**Crystals that contain oxygen compared by minimum direct gap and effective electron mass**

We start from 14 crystals that contain oxygen. For each of them the table gives the minimum direct gap and effective electron mass, calculated at the PBEsol level with SIESTA 5.4.2.

```json
[
  {"crystal": "YOF (R-3m)", "minimum direct gap (eV)": 4.96, "electron mass (mₑ)": 1.3},
  {"crystal": "YNbO4 (Imm2)", "minimum direct gap (eV)": 3.89, "electron mass (mₑ)": 1.1},
  {"crystal": "La2LuYO6 (P3m1)", "minimum direct gap (eV)": 4.15, "electron mass (mₑ)": 1.0},
  {"crystal": "SiO2 (Ima2)", "minimum direct gap (eV)": 6.51, "electron mass (mₑ)": 0.8},
  {"crystal": "BaLaInO4 (I4mm)", "minimum direct gap (eV)": 3.38, "electron mass (mₑ)": 0.7},
  {"crystal": "KSrCO3F (P-6m2)", "minimum direct gap (eV)": 4.33, "electron mass (mₑ)": 0.6},
  {"crystal": "BaHfAg2O4 (C2/m)", "minimum direct gap (eV)": 2.29, "electron mass (mₑ)": 0.5},
  {"crystal": "BaZrO3 (I4/mcm)", "minimum direct gap (eV)": 3.06, "electron mass (mₑ)": 0.5},
  {"crystal": "Ba3Zr2HfO9 (P4/mmm)", "minimum direct gap (eV)": 3.35, "electron mass (mₑ)": 0.5},
  {"crystal": "LuYAl2O6 (P4/mmm)", "minimum direct gap (eV)": 3.58, "electron mass (mₑ)": 0.4},
  {"crystal": "La2Sn2O7 (Fd-3m)", "minimum direct gap (eV)": 2.79, "electron mass (mₑ)": 0.3},
  {"crystal": "HfGeO4 (Cmmm)", "minimum direct gap (eV)": 1.32, "electron mass (mₑ)": 0.3},
  {"crystal": "PbZrO3 (I4/mcm)", "minimum direct gap (eV)": 2.20, "electron mass (mₑ)": 0.3},
  {"crystal": "TiSnPb2O6 (Fm-3m)", "minimum direct gap (eV)": 2.46, "electron mass (mₑ)": 0.3}
]
```

In most cases, the crystal with the larger minimum direct gap also has the larger effective electron mass. A counterexample is found in SiO2 and YNbO4: 6.51 eV against 3.89 eV in minimum direct gap, so SiO2 has the larger minimum direct gap, but 0.8 mₑ against 1.1 mₑ in effective electron mass, so its effective electron mass is smaller.

Compare also LuYAl2O6 with BaHfAg2O4. With 3.58 eV against 2.29 eV, LuYAl2O6 has the larger minimum direct gap, while its effective electron mass is smaller: 0.4 mₑ for LuYAl2O6 and 0.5 mₑ for BaHfAg2O4. Averaged over the 3 crystals that contain hafnium, the minimum direct gap is 2.32 eV. For the remaining crystals the average is 3.76 eV. The minimum direct gap is largest for SiO2, at 6.51 eV, and smallest for HfGeO4, at 1.32 eV.